### Calculated band gap and mean nearest-neighbour distance for crystals with the rock-salt structure

The table lists the band gap and mean nearest-neighbour distance of 12 crystals with the rock-salt structure, calculated with PBE+D3(BJ) in SIESTA. Mean atomic mass is set by the formula alone and is not a calculated quantity.

```
crystal  mean atomic mass (u)  band gap (eV)  mean nearest-neighbour distance (Å)
LiCl                     21.2            6.7                                 2.53
KF                       29.0            6.1                                 2.68
KCl                      37.3            5.3                                 3.14
NaCl                     29.2            5.3                                 2.80
LiBr                     43.4            5.2                                 2.71
CsCl                     84.2            5.1                                 3.47
RbBr                     82.7            4.4                                 3.45
KI                       83.0            4.2                                 3.50
CaO                      28.0            3.6                                 2.40
BaS                      84.7            2.3                                 3.19
AgCl                     71.7            1.1                                 2.77
ZnO                      40.7            1.0                                 2.15
```

Broadly, a higher mean atomic mass goes with a larger mean nearest-neighbour distance in this set. ZnO runs against this trend: its mean atomic mass is higher than that of KF (40.7 u against 29.0 u), yet its mean nearest-neighbour distance, at 2.15 Å, is smaller than the 2.68 Å of KF. LiBr is another exception: its mean atomic mass of 43.4 u is higher than the 37.3 u of KCl, yet its mean nearest-neighbour distance of 2.71 Å is smaller than the 3.14 Å of KCl. Compared with measurement, band gaps from PBE+D3(BJ) are usually too small.